## Computed formation energy, volume per atom and lattice parameter b across crystals of space group Pm that contain tellurium

The table lists formation energy, volume per atom and lattice parameter b for 11 crystals of space group Pm that contain tellurium, calculated with r2SCAN+D3(BJ) in VASP 6.6.1. The atomic mass column needs no calculation. Each value derives from the formula.

| crystal | formation energy (eV/atom) | volume per atom (Å³) | b (Å) | mean atomic mass (u) |
|---|---|---|---|---|
| W3MoTe2Se3S3 | -0.61 | 20.84 | 3.31 | 103.0 |
| Nb2W2Te3S5 | -0.78 | 21.86 | 3.32 | 91.4 |
| Ta2W2TeSe7 | -0.69 | 21.92 | 3.41 | 117.5 |
| Ti4Te3SeS4 | -1.13 | 23.37 | 3.45 | 65.1 |
| NbRhTe2Se2 | -0.62 | 23.97 | 3.67 | 101.5 |
| W3MoTe6S2 | -0.34 | 24.30 | 3.38 | 123.1 |
| NbW3Te6Se2 | -0.29 | 24.94 | 3.45 | 130.7 |
| VWMo2Te8 | -0.26 | 24.96 | 3.51 | 120.6 |
| NbW3Te8 | -0.21 | 25.70 | 3.53 | 138.8 |
| Hf2Sn2Te4SeS3 | -0.81 | 28.30 | 3.79 | 106.7 |
| Bi4Sb4Te5SeS6 | -0.32 | 28.79 | 4.12 | 111.6 |

Of all entries, W3MoTe2Se3S3 shows the smallest lattice parameter b, 3.31 Å, and Bi4Sb4Te5SeS6 the largest lattice parameter b, 4.12 Å. Across the table, lattice parameters b and volumes per atom mostly rise together. Exceptions exist, among them Ti4Te3SeS4 and W3MoTe6S2. The lattice parameter b of Ti4Te3SeS4 is larger (3.45 Å versus 3.38 Å), while its volume per atom is smaller (23.37 Å³ versus 24.30 Å³). NbRhTe2Se2 and NbW3Te6Se2 likewise go against the tendency. The lattice parameter b of NbRhTe2Se2 is larger (3.67 Å against 3.45 Å), while its volume per atom is smaller (23.97 Å³ against 24.94 Å³ for NbW3Te6Se2). Averaged over the 7 crystals that contain tungsten, the lattice parameter b is 3.42 Å. The others average 3.76 Å.